**Calculated work function and density of states near the Fermi level of films with (110) faces**

Listed here are the work function and density of states near the Fermi level of 7 films with (110) faces, each value calculated with RPBE in VASP 6.6.1. The structures used here were relaxed beforehand with PBE.

| crystal | crystal structure | film | work function (eV) | DOS within 0.2 eV of the Fermi level (states/eV per atom) |
|---|---|---|---|---|
| AuPd(110) | P4/nmm | 8.1 Å | 5.030 | 1.01 |
| MnZnPd2(110) | Pmmm | 9.0 Å | 4.403 | 0.39 |
| MnAlAu2(110) | Heusler | 6.8 Å | 4.373 | 0.49 |
| InTe(110) | rock salt | 20.0 Å | 4.207 | 0.52 |
| Hf2CuPt(110) | P4/mmm | 4.7 Å | 3.871 | 1.33 |
| Zr2CN(110) | P4/mmm | 11.6 Å | 2.711 | 0.24 |
| ZrTi2N3(110) | I4/mmm | 8.8 Å | 2.285 | 0.52 |

The density of states near the Fermi level ranges from 0.24 states/eV per atom for Zr2CN(110) to 1.33 states/eV per atom for Hf2CuPt(110). There is no clear tendency linking the work function with the density of states near the Fermi level among these crystals.